## Table of density and mean nearest-neighbour distance for crystals that contain gold

For 6 crystals that contain gold, the density and mean nearest-neighbour distance were calculated with r2SCAN, using VASP, and the results are collected in the following table.

| crystal | density (g/cm³) | mean nearest-neighbour distance (Å) |
|---|---|---|
| Ag3Au3Sn2 (Pmm2) | 12.49 | 2.8716 |
| YAuGe (P6_3mc) | 9.49 | 2.7355 |
| Al5Ga3Au4 (P-43m) | 8.61 | 2.5985 |
| Au3AsS4 (I-42m) | 7.46 | 2.3469 |
| Au4BrN (I-4m2) | 12.76 | 2.2221 |
| GaInAu2O4 (C2/m) | 9.94 | 2.0432 |

Of the crystals listed, Ag3Au3Sn2 has the largest mean nearest-neighbour distance, 2.8716 Å, and GaInAu2O4 the smallest, 2.0432 Å. Sorting the crystals by density gives no recognizable order in the mean nearest-neighbour distance.